Formation energy, shear modulus and density across crystals of space group Pm that contain germanium

The numbers in this table are calculated, not measured: formation energy, shear modulus and density for 7 crystals of space group Pm that contain germanium, from MACE-MPA-0 runs in MACE 0.3.16.

<table>
<tr><th>crystal</th><th>formation energy (eV/atom)</th><th>shear modulus (GPa)</th><th>density (g/cm³)</th></tr>
<tr><td>NiPd2RuGe4</td><td>-0.3464</td><td>44.3</td><td>8.9</td></tr>
<tr><td>Zr4Ni4Si3Ge</td><td>-0.8811</td><td>81.3</td><td>6.8</td></tr>
<tr><td>HfSi2GeO8</td><td>-2.6639</td><td>146.6</td><td>6.3</td></tr>
<tr><td>Zr2Ti2Si3Ge</td><td>-0.7983</td><td>89.0</td><td>5.5</td></tr>
<tr><td>PdPt3Si3Ge</td><td>-0.6103</td><td>60.5</td><td>11.4</td></tr>
<tr><td>Si5GeSn2</td><td>0.0898</td><td>31.2</td><td>3.9</td></tr>
<tr><td>Pt3RuSi2Ge2</td><td>-0.5743</td><td>65.8</td><td>11.8</td></tr>
</table>

HfSi2GeO8 comes out with the highest shear modulus, 146.6 GPa. The lowest shear modulus belongs to Si5GeSn2, at 31.2 GPa. Formation energy and shear modulus tend to move in opposite directions here: where the formation energy is higher, the shear modulus is mostly lower. Zr2Ti2Si3Ge and Zr4Ni4Si3Ge don't fit this. The formation energy of Zr2Ti2Si3Ge is higher (-0.7983 eV/atom vs. -0.8811 eV/atom), but its shear modulus of 89.0 GPa is higher than the 81.3 GPa of Zr4Ni4Si3Ge.